# Results for crystals of space group P3m1: volume per atom, formation energy and density

For 8 crystals of space group P3m1 we compute the volume per atom, formation energy and density with PET-OMAD-S+D3(BJ) in UPET. The table gives the values.

\begin{tabular}{lrrr}
\hline
crystal & volume per atom (Å³) & formation energy (eV/atom) & density (g/cm³) \\
\hline
Ga6As5P & 21.55 & -0.28 & 5.3 \\
YScInN3 & 12.34 & -1.37 & 6.5 \\
YScGaN3 & 11.30 & -1.44 & 6.0 \\
AlIn5N6 & 14.39 & -0.26 & 6.6 \\
Al2GaAs3 & 22.17 & -0.33 & 4.3 \\
GaInSb2 & 30.38 & 0.00 & 5.8 \\
YScAlN3 & 10.94 & -1.77 & 5.1 \\
Ga2InP3 & 21.23 & -0.27 & 4.5 \\
\hline
\end{tabular}

The volume per atom is largest for GaInSb2, at 30.38 Å³, and smallest for YScAlN3, at 10.94 Å³. The table shows a tendency for the volume per atom to increase with the formation energy. A case that does not fit is the comparison of AlIn5N6 (formation energy −0.26 eV/atom, volume per atom 14.39 Å³) with Al2GaAs3 (formation energy −0.33 eV/atom, volume per atom 22.17 Å³), where the higher formation energy is accompanied by a smaller volume per atom.